Computed maximum atomic spin moment and maximum gap near the Fermi level of selected point defects in crystals that contain oxygen

For 13 point defects in crystals that contain oxygen, the table lists maximum atomic spin moment and maximum gap near the Fermi level as calculated at the OFR2 level in VASP 6.6.1. Structural relaxation was done separately, with r2SCAN, before these runs.

\begin{tabular}{lrrrr}
\hline
crystal & crystal structure & defect & max. spin moment of an atom (μB) & max. gap near the Fermi level (eV) \\
\hline
TaInO4 & P2/c & 12.5\% Zn & 0.1 & 3.7 \\
LaNbO4 & I4\_1/a & Hf-doped, cell of 48 atoms & 0.1 & 4.1 \\
ScVO4 & I4\_1/amd & Hf-doped, cell of 48 atoms & 0.1 & 2.7 \\
ScTaO4 & P2/c & 12.5\% Hf & 0.1 & 4.1 \\
YVO4 & I4\_1/amd & Ge-doped, cell of 36 atoms & 0.2 & 2.9 \\
KBi2SbO6 & R3 & K vacancy, cell of 39 atoms & 0.2 & 2.2 \\
Zr3TiO8 & P-43m & Bi-doped, cell of 48 atoms & 0.2 & 1.5 \\
BaZrO3 & cubic perovskite & As-doped, cell of 40 atoms & 0.3 & 1.3 \\
YAlO3 & Pnma & Sn-doped, cell of 40 atoms & 0.4 & 3.9 \\
ZnSnO3 & R3c & Ag-doped, cell of 40 atoms & 0.4 & 0.4 \\
PbTiO3 & P4mm & C-doped, cell of 30 atoms & 0.7 & 0.5 \\
Ba2ZrO4 & I4/mmm & V-doped, cell of 35 atoms & 0.9 & 1.4 \\
LiLa2FeO6 & R-3 & Ba-doped, cell of 40 atoms & 2.3 & 0.7 \\
\hline
\end{tabular}

Where the maximum gap near the Fermi level is larger, the maximum atomic spin moment tends to be smaller. The tendency does not hold for Sn-doped YAlO3 and the K vacancy in KBi2SbO6. Although Sn-doped YAlO3 has the larger maximum gap near the Fermi level, 3.9 eV compared with 2.2 eV, its maximum atomic spin moment of 0.4 μB is larger than the 0.2 μB of the K vacancy in KBi2SbO6.